# Crystals that contain manganese: formation energy, mean nearest-neighbour distance and maximum atomic spin moment

Below are formation energy, mean nearest-neighbour distance and maximum atomic spin moment of 18 crystals that contain manganese, all computed with PBEsol in GPAW 26.7.0.

```json
[
  {"crystal": "Mn3ZnF8", "structure": "P-42m", "formation energy (eV/atom)": -2.18, "mean nearest-neighbour distance (Å)": 2.06, "max. spin moment of an atom (μB)": 4.466},
  {"crystal": "KMnAgS2", "structure": "I-4m2", "formation energy (eV/atom)": -0.59, "mean nearest-neighbour distance (Å)": 2.69, "max. spin moment of an atom (μB)": 4.069},
  {"crystal": "Mn2AsCl", "structure": "P3m1", "formation energy (eV/atom)": 0.17, "mean nearest-neighbour distance (Å)": 2.45, "max. spin moment of an atom (μB)": 4.064},
  {"crystal": "MnPt3", "structure": "Cu3Au type", "formation energy (eV/atom)": -0.28, "mean nearest-neighbour distance (Å)": 2.74, "max. spin moment of an atom (μB)": 3.595},
  {"crystal": "MnPd", "structure": "R-3m", "formation energy (eV/atom)": 0.10, "mean nearest-neighbour distance (Å)": 2.66, "max. spin moment of an atom (μB)": 3.546},
  {"crystal": "MnNi2Sb", "structure": "Heusler", "formation energy (eV/atom)": -0.11, "mean nearest-neighbour distance (Å)": 2.58, "max. spin moment of an atom (μB)": 3.373},
  {"crystal": "MnFeCoPt", "structure": "P4mm", "formation energy (eV/atom)": -0.04, "mean nearest-neighbour distance (Å)": 2.50, "max. spin moment of an atom (μB)": 3.289},
  {"crystal": "MnCoRu2Ge2", "structure": "P3m1", "formation energy (eV/atom)": -0.23, "mean nearest-neighbour distance (Å)": 2.49, "max. spin moment of an atom (μB)": 3.013},
  {"crystal": "Mn3Zn4Re", "structure": "P4/mmm", "formation energy (eV/atom)": 0.22, "mean nearest-neighbour distance (Å)": 2.56, "max. spin moment of an atom (μB)": 3.000},
  {"crystal": "MnCoNi2", "structure": "F-43m", "formation energy (eV/atom)": 0.11, "mean nearest-neighbour distance (Å)": 2.42, "max. spin moment of an atom (μB)": 2.761},
  {"crystal": "Sr2HfMnO6", "structure": "I4/m", "formation energy (eV/atom)": -2.88, "mean nearest-neighbour distance (Å)": 2.06, "max. spin moment of an atom (μB)": 2.631},
  {"crystal": "Mn3Ga", "structure": "I4/mmm", "formation energy (eV/atom)": -0.08, "mean nearest-neighbour distance (Å)": 2.55, "max. spin moment of an atom (μB)": 2.490},
  {"crystal": "MnCo4W3P4", "structure": "Pm", "formation energy (eV/atom)": -0.56, "mean nearest-neighbour distance (Å)": 2.25, "max. spin moment of an atom (μB)": 2.432},
  {"crystal": "MnFeNiPt", "structure": "P2/m", "formation energy (eV/atom)": 0.02, "mean nearest-neighbour distance (Å)": 2.56, "max. spin moment of an atom (μB)": 2.402},
  {"crystal": "MnGa", "structure": "P4/mmm", "formation energy (eV/atom)": -0.13, "mean nearest-neighbour distance (Å)": 2.61, "max. spin moment of an atom (μB)": 2.374},
  {"crystal": "Mn2AuSi", "structure": "P4/mmm", "formation energy (eV/atom)": -0.10, "mean nearest-neighbour distance (Å)": 2.52, "max. spin moment of an atom (μB)": 2.295},
  {"crystal": "Mn3Ge", "structure": "P6_3/mmc", "formation energy (eV/atom)": -0.08, "mean nearest-neighbour distance (Å)": 2.49, "max. spin moment of an atom (μB)": 1.421},
  {"crystal": "TiMnSi2", "structure": "Pmn2_1", "formation energy (eV/atom)": -0.57, "mean nearest-neighbour distance (Å)": 2.40, "max. spin moment of an atom (μB)": 0.940}
]
```

Here maximum atomic spin moment says little about mean nearest-neighbour distance. Of all entries, Mn3ZnF8 has the largest maximum atomic spin moment (4.466 μB) and TiMnSi2 the smallest (0.940 μB).